Using FLEUR MaX-R8.1 with PBE, we computed the maximum atomic spin moment, density of states near the Fermi level and degree of spin polarisation near the Fermi level of 8 crystals that contain gold. The table summarizes the results. The structures had been relaxed beforehand with PBEsol. Mean atomic mass is set by the formula alone and is not a calculated quantity.

| crystal | structure | max. spin moment of an atom (μB) | DOS within 0.2 eV of the Fermi level (states/eV per atom) | mean atomic mass (u) | degree of spin polarisation (%) |
|---|---|---|---|---|---|
| ZrMnAu | C2/m | 3.13 | 0.802 | 114 | 2 |
| FeAu | R-3m | 2.85 | 0.906 | 126 | 69 |
| MnInNiAu | F-43m | 3.72 | 0.566 | 106 | 29 |
| Gd2AuSn4 | P-4m2 | 6.96 | 0.513 | 141 | 20 |
| CoAu2Rh | C2/m | 1.93 | 1.222 | 139 | 61 |
| In3Ni4Au | P-6m2 | 0.62 | 0.997 | 97 | 54 |
| In2Co2NiAu | P3m1 | 0.95 | 0.793 | 101 | 41 |
| CoAu3 | Cu3Au type | 1.80 | 1.084 | 162 | 71 |

Of all entries, CoAu3 has the highest degree of spin polarisation near the Fermi level, at 71 %, and ZrMnAu the lowest, at 2 %. Broadly, a higher density of states near the Fermi level goes with a higher degree of spin polarisation near the Fermi level in this set. Compare ZrMnAu and MnInNiAu: ZrMnAu has the higher density of states near the Fermi level, 0.802 states/eV per atom against 0.566 states/eV per atom, yet its degree of spin polarisation near the Fermi level of 2 % is lower than the 29 % found for MnInNiAu. ZrMnAu and In2Co2NiAu have nearly the same density of states near the Fermi level (0.802 states/eV per atom and 0.793 states/eV per atom) but clearly different degrees of spin polarisation near the Fermi level (2 % and 41 %). The 3 crystals that contain cobalt have a mean degree of spin polarisation near the Fermi level of 58 %, the others 35 %.